Films that contain titanium: density of states near the Fermi level and work function

What follows are the calculated density of states near the Fermi level and work function of 7 films that contain titanium. The method was HSE06, and the program was the unnamed code. The geometries used here were relaxed in advance with r2SCAN.

```
crystal        crystal structure    film  DOS within 0.2 eV of the Fermi level (states/eV per atom)  work function (eV)
LaTiO3(100)                 Pnma   8.4 Å                                                       0.40                 2.8
Ti2AlO5(001)                Cmcm  14.5 Å                                                       0.39                 3.3
TiV2C2(11-20)               R-3m   8.8 Å                                                       0.37                 3.3
Ti2Pd(101)                I4/mmm   5.9 Å                                                       0.83                 3.5
Ti4Al3(0001)              P6_3/m   4.5 Å                                                       0.88                 4.3
TiSi2(110)                  Fddd   6.2 Å                                                       0.29                 4.9
TiAu4(101)                  I4/m  10.1 Å                                                       0.41                 5.0
```

Of all the crystals here, Ti4Al3(0001) has the highest density of states near the Fermi level, at 0.88 states/eV per atom. TiSi2(110) has the lowest, at 0.29 states/eV per atom. Sorting the crystals by work function does not sort them by density of states near the Fermi level in any recognisable way.